Computed volume per atom, Fermi velocity and density of states near the Fermi level of crystals of space group P4/mmm

Below are 6 crystals of space group P4/mmm. Their volume per atom, Fermi velocity and density of states near the Fermi level come from calculations with PBE+D3(BJ), run in GPAW.

<table>
<tr><th>crystal</th><th>volume per atom (Å³)</th><th>mean Fermi velocity (×10⁵ m/s)</th><th>DOS within 0.2 eV of the Fermi level (states/eV per atom)</th></tr>
<tr><td>Al3Cu</td><td>14.45</td><td>11.1</td><td>0.29</td></tr>
<tr><td>GaCuS2</td><td>15.52</td><td>7.0</td><td>0.38</td></tr>
<tr><td>Al2AsN</td><td>13.53</td><td>3.7</td><td>0.18</td></tr>
<tr><td>AuSe3</td><td>21.53</td><td>11.2</td><td>0.44</td></tr>
<tr><td>LuGaIn2</td><td>21.54</td><td>7.3</td><td>0.41</td></tr>
<tr><td>AgSe3</td><td>21.47</td><td>10.8</td><td>0.43</td></tr>
</table>

Compare the columns for density of states near the Fermi level and Fermi velocity. Where the density of states near the Fermi level is higher, the Fermi velocity is mostly higher too. The tendency does not hold everywhere. Take LuGaIn2 and Al3Cu. The density of states near the Fermi level of LuGaIn2 is 0.41 states/eV per atom and that of Al3Cu is 0.29 states/eV per atom, so LuGaIn2 has the higher density of states near the Fermi level. Even so, the Fermi velocity of LuGaIn2 is lower than that of Al3Cu, 7.3 ×10⁵ m/s compared with 11.1 ×10⁵ m/s.